Table of energy above the bulk and layer spacing for sheets that contain sulfur

The table lists 9 sheets that contain sulfur. For each, it gives the energy above the bulk and layer spacing. All values were calculated with MACE-MPA-0+D3(BJ) in MACE.

```
crystal          form  energy above the bulk (J/m²)  layer spacing (Å)
LaBiS2O      2 layers                         0.801             13.771
CeSO         2 layers                         0.285             13.552
ZnAl2S4      2 layers                         0.637             11.698
Bi2Sb2Te3S3  2 layers                         0.387              9.853
GaInS2       3 layers                         0.333              8.138
WMoSe2S2     2 layers                         0.512              6.365
WS2          2 layers                         0.477              6.006
Hf3TiSe7S    2 layers                         0.508              5.953
ZrSn2Se3S3   2 layers                         0.397              5.949
```

LaBiS2O has the highest energy above the bulk in the table, at 0.801 J/m². CeSO has the lowest, at 0.285 J/m². Sort the crystals by layer spacing. The energy above the bulk then shows no clear order. A similar layer spacing does not mean a similar energy above the bulk. LaBiS2O has 13.771 Å and CeSO has 13.552 Å. Yet their energy above the bulk values are 0.801 J/m² and 0.285 J/m².